# Crystals of space group P3m1 that contain selenium: band gaps

We look at 9 crystals of space group P3m1 that contain selenium. Their band gaps were calculated with revPBE. The code was Quantum ESPRESSO. Before these calculations, the structures had been relaxed with PBEsol. Note on the mass column: it is taken from the formula, not from the calculations.

```
crystal     mean atomic mass (u)  band gap (eV)
Mg2Zn2SeS3                 44.32          2.141
Mg3TeSe2                   59.74          1.855
MgCdSeS                    61.94          1.876
Zn6TeSe5                   76.23          0.646
InAgSe2                    95.16          0.000
Cd6TeSe5                   99.74          0.171
ZnHgSe2                   105.98          0.000
TlAgSe2                   117.55          0.000
HgCdSe2                   117.74          0.000
```

Mean atomic mass and band gap tend to move in opposite directions. Where the mean atomic mass is higher, the band gap is usually smaller. Compare MgCdSeS with Mg3TeSe2. MgCdSeS has the higher mean atomic mass: 61.94 u against 59.74 u. Its band gap is larger, though: 1.876 eV against 1.855 eV. Consider the 3 crystals that contain magnesium. On average their band gap is 1.957 eV. The remaining crystals average 0.136 eV.